**Calculated minimum direct gaps of crystals that contain gallium**

We calculated the minimum direct gaps of 13 crystals that contain gallium with GLLB-SC, using GPAW 26.7.0, and collect the results here. The crystal structures were relaxed beforehand with PBE. Unlike the other columns, the mean atomic mass is taken from the formula rather than calculated.

| crystal | structure | mean atomic mass (u) | minimum direct gap (eV) |
|---|---|---|---|
| AlGa5As6 | Cm | 68.8 | 0.9 |
| YGa2InO6 | Cm | 43.9 | 4.2 |
| Ga5BAs6 | Cm | 67.4 | 0.6 |
| YGaN2 | I4_1/amd | 46.7 | 3.4 |
| AlGaBN3 | P3m1 | 24.9 | 4.9 |
| GaF3 | R-3c | 31.7 | 8.4 |
| YAl4GaN6 | Cm | 29.2 | 4.8 |
| Ga4AsP3 | P-43m | 55.8 | 2.1 |
| AlGa2As3 | I-4m2 | 65.2 | 1.3 |
| AlGa4As5 | Cm | 68.0 | 1.0 |
| Al2Ga2AsP3 | Cm | 45.2 | 2.1 |
| Y2GaInN4 | P-42m | 52.3 | 1.6 |
| BaGa2As2 | P2_1/c | 85.3 | 2.1 |

The minimum direct gap spans from 0.6 eV for Ga5BAs6 to 8.4 eV for GaF3. As a rule, the mean atomic mass is lower where the minimum direct gap is larger, with some exceptions. One exception is BaGa2As2, with a minimum direct gap of 2.1 eV and a mean atomic mass of 85.3 u, compared with Ga5BAs6, with a minimum direct gap of 0.6 eV and a mean atomic mass of 67.4 u. Its minimum direct gap is larger, but its mean atomic mass is higher.